Below are the effective electron mass and minimum direct gap of 10 crystals that contain hafnium. These were computed, not measured. We used TASK as run in GPAW. A prior relaxation with PBEsol supplied the crystal structures.

| crystal | structure | electron mass (mₑ) | minimum direct gap (eV) |
|---|---|---|---|
| HfSi4C5 | I-4m2 | 0.29 | 1.152 |
| HfSiC2 | P3m1 | 0.33 | 1.977 |
| HfPtSi | half-Heusler | 1.01 | 2.866 |
| HfTiPb2O6 | Fm-3m | 0.92 | 3.464 |
| HfSi2SnO8 | Pmmm | 0.47 | 3.525 |
| BaSrHfTiO6 | Pmm2 | 0.78 | 3.572 |
| ZrHfPb2O6 | P4mm | 0.35 | 3.839 |
| Zr2HfTiO8 | I-42m | 3.27 | 4.481 |
| Zr2HfSnO8 | I-42m | 0.93 | 5.252 |
| Li8HfO6 | R-3 | 1.84 | 7.296 |

Effective electron mass and minimum direct gap tended to rise together. A larger effective electron mass usually came with a larger minimum direct gap. Compare HfPtSi with ZrHfPb2O6. The effective electron mass of HfPtSi was 1.01 mₑ, that of ZrHfPb2O6 was 0.35 mₑ. The minimum direct gap came to 2.866 eV and 3.839 eV. So the minimum direct gap of HfPtSi was smaller, against the tendency. Of all the crystals, Zr2HfTiO8 reached the largest effective electron mass: 3.27 mₑ. HfSi4C5 had the smallest effective electron mass: 0.29 mₑ.